### Computed volume per atom and density for elemental crystals

The table lists the volume per atom and density of 10 elemental crystals, calculated with RPBE in JDFTx 1.7.0.

| crystal | structure | volume per atom (Å³) | density (g/cm³) |
|---|---|---|---|
| Pd | fcc | 15.7 | 11.29 |
| Ag | fcc | 19.1 | 9.39 |
| Bi | R-3m | 38.4 | 9.05 |
| Cu | fcc | 12.6 | 8.37 |
| Ge | I4_1/amd | 19.8 | 6.10 |
| As | R-3m | 22.8 | 5.46 |
| Sr | fcc | 59.2 | 2.46 |
| Al | Pm-3m | 20.7 | 2.16 |
| Be | hcp | 8.3 | 1.80 |
| Mg | P6_3/mmc | 23.7 | 1.71 |

The lowest density, 1.71 g/cm³, belongs to Mg, and the highest, 11.29 g/cm³, to Pd. No consistent trend links the volume per atom to the density here. Density follows directly from two quantities: the mean atomic mass and the volume per atom. Their ratio, in u per Å³, times 1.6605 gives g/cm³.

RPBE tends to give slightly larger volumes than measured, which makes the densities slightly too low.